**Calculated maximum atomic spin moment and gap between filled and empty levels across point defects in crystals that contain lithium**

Listed below are 10 point defects in crystals that contain lithium with their maximum atomic spin moment and gap between filled and empty levels, all calculated with HSE06 in VASP. Before the calculations, each structure was relaxed with PBE.

```
crystal     crystal structure                                                                       defect  max. spin moment of an atom (μB)  gap between filled and empty levels (eV)
Li3PO4                 Pmn2_1                                   Li vacancy (site 1 of 2), cell of 31 atoms                             0.143                                     0.000
Li2IrReO6                 R-3                                                                     12.5% Zn                             0.243                                     0.000
Li4PbSe2I2             P4/mmm                                                                        25% S                             0.134                                     0.000
Li2CN2                 I4/mmm                                                    S-doped, cell of 45 atoms                             0.285                                     0.000
NaLiS2                   P3m1                             S-on-Li antisite (site 2 of 4), cell of 48 atoms                             0.386                                     0.207
Na2LiGaAs2               Cmce                                                   Si-doped, cell of 24 atoms                             0.166                                     0.382
LiNbMnO4               P4_322                                                    F-doped, cell of 28 atoms                             4.545                                     1.052
LiI                  wurtzite  Li interstitial, −1.2% biaxial strain in the (0001) plane, cell of 37 atoms                             0.085                                     1.429
Li2ICl                   R-3m                                                  I vacancy, cell of 27 atoms                             0.018                                     1.478
LiCrO2                   C2/m                                                  O vacancy, cell of 31 atoms                             3.192                                     2.752
```

Here, maximum atomic spin moment and gap between filled and empty levels show no consistent connection.